Here are 8 gold-doped crystals that contain sulfur, and for each one we've got the distance to the site's neighbours and change in volume per atom, computed with PET-MAD-S 1.6 using UPET 0.3.1.

| crystal | crystal structure | defect | mean distance to neighbours (Å) | change in volume (%) |
|---|---|---|---|---|
| CuAgS | Cmcm | Au-doped, cell of 24 atoms | 2.3567 | 1.054 |
| Cu2ZnSnS4 | I-4 | Au-doped, cell of 32 atoms | 2.4425 | -0.876 |
| Cu2HgGeS4 | I-42m | Au-doped, cell of 32 atoms | 2.4851 | -0.970 |
| Cd6Te2SeS3 | P3m1 | Au-doped, cell of 36 atoms | 2.6112 | -0.509 |
| Hg2TeS | R3m | Au-doped, cell of 28 atoms | 2.6120 | -1.614 |
| Mg2Zn4Te3S3 | Cm | Au-doped, cell of 36 atoms | 2.6896 | -0.192 |
| SnS | rock salt | Au-doped, cell of 32 atoms | 2.8536 | -2.365 |
| SnPb5Se2S4 | Cm | Au-doped, cell of 36 atoms | 2.9792 | -0.158 |

Of all the crystals listed, Au-doped CuAgS comes out with the largest change in volume per atom, 1.054 %, while Au-doped SnS has the smallest, -2.365 %. Between change in volume per atom and distance to the site's neighbours there's no clear relation in this table.